Table of change in volume per atom, maximum gap near the Fermi level and maximum atomic spin moment for point defects in crystals that contain oxygen

This table holds calculated values of the change in volume per atom, maximum gap near the Fermi level and maximum atomic spin moment for 9 point defects in crystals that contain oxygen. All calculations used PBE and were run in VASP.

| crystal | crystal structure | defect | change in volume (%) | max. gap near the Fermi level (eV) | max. spin moment of an atom (μB) |
|---|---|---|---|---|---|
| Ba2MgB6O12 | R-3 | K-doped, cell of 42 atoms | 0.97 | 5.2 | 0.13 |
| ScAlO3 | Pnma | 4.17% As | 5.43 | 2.2 | 0.30 |
| BaTiAl2O6 | R-3 | Ge-doped, cell of 40 atoms | 1.13 | 3.0 | 0.27 |
| ZrCdB2O6 | R-3 | Si-doped, cell of 40 atoms | 1.76 | 2.4 | 0.23 |
| HfSnPb2O6 | Amm2 | 8.33% N | 1.14 | 1.3 | 0.49 |
| Hf2SiGeO8 | I-4 | 12.5% N | 1.70 | 2.7 | 0.52 |
| Mg2CoO4 | spinel | Ni-doped, cell of 28 atoms | 0.06 | 0.2 | 3.03 |
| LiAsO3 | R-3 | 12.5% Sn | 2.95 | 3.1 | 0.08 |
| Y2Si2O7 | C2/m | 16.7% Ga | 2.51 | 4.7 | 0.30 |

As a rule, the maximum gap near the Fermi level tends to be smaller where the maximum atomic spin moment is larger. Compare Y2Si2O7 with 16.7% Ga and Si-doped ZrCdB2O6: Y2Si2O7 with 16.7% Ga has a larger maximum atomic spin moment, 0.30 μB against 0.23 μB, and still its maximum gap near the Fermi level of 4.7 eV is larger than the 2.4 eV of Si-doped ZrCdB2O6. Of all entries, Ni-doped Mg2CoO4 has the largest maximum atomic spin moment (3.03 μB), while LiAsO3 with 12.5% Sn has the smallest (0.08 μB).